Calculated substitution energy, change in volume per atom and maximum gap near the Fermi level for aluminium-doped crystals that contain oxygen

For this part of the report, 7 aluminium-doped crystals that contain oxygen were calculated with PBEsol in the unnamed code, and their substitution energy, change in volume per atom and maximum gap near the Fermi level are given in the table.

```json
[
  {"crystal": "SiO2", "crystal structure": "C222_1", "defect": "Al-doped, cell of 36 atoms", "substitution energy (eV)": 2.638, "change in volume (%)": 4.364, "max. gap near the Fermi level (eV)": 5.392},
  {"crystal": "MnSi2O5", "crystal structure": "C2/c", "defect": "Al-doped, cell of 32 atoms", "substitution energy (eV)": 0.075, "change in volume (%)": 2.097, "max. gap near the Fermi level (eV)": 1.405},
  {"crystal": "Mg5Zn2O7", "crystal structure": "C2/m", "defect": "Al-doped, cell of 42 atoms", "substitution energy (eV)": -1.272, "change in volume (%)": 0.863, "max. gap near the Fermi level (eV)": 2.917},
  {"crystal": "Mg2ZnO3", "crystal structure": "P2/m", "defect": "Al-doped, cell of 48 atoms", "substitution energy (eV)": -1.613, "change in volume (%)": 0.717, "max. gap near the Fermi level (eV)": 2.523},
  {"crystal": "ZnGa2O4", "crystal structure": "spinel", "defect": "Al-doped, cell of 28 atoms", "substitution energy (eV)": -1.419, "change in volume (%)": 0.662, "max. gap near the Fermi level (eV)": 2.343},
  {"crystal": "MgZnGeSnO6", "crystal structure": "R3", "defect": "Al-doped, cell of 40 atoms", "substitution energy (eV)": -1.893, "change in volume (%)": -0.326, "max. gap near the Fermi level (eV)": 2.186},
  {"crystal": "Pt2Bi2O7", "crystal structure": "Fd-3m", "defect": "Al-doped, cell of 44 atoms", "substitution energy (eV)": -5.776, "change in volume (%)": -1.344, "max. gap near the Fermi level (eV)": 0.697}
]
```

Of all the crystals in the table, Al-doped SiO2 had the largest change in volume per atom (4.364 %), and Al-doped Pt2Bi2O7 had the smallest change in volume per atom (−1.344 %). When the crystals were compared, those with a larger change in volume per atom mostly also had a higher substitution energy. An exception to this was Al-doped Mg2ZnO3: its change in volume per atom (0.717 %) was larger than that of Al-doped ZnGa2O4 (0.662 %), but its substitution energy (−1.613 eV) was lower than that of Al-doped ZnGa2O4 (−1.419 eV).

The defects had no charge, and the energies assumed that atoms were exchanged with the pure elements.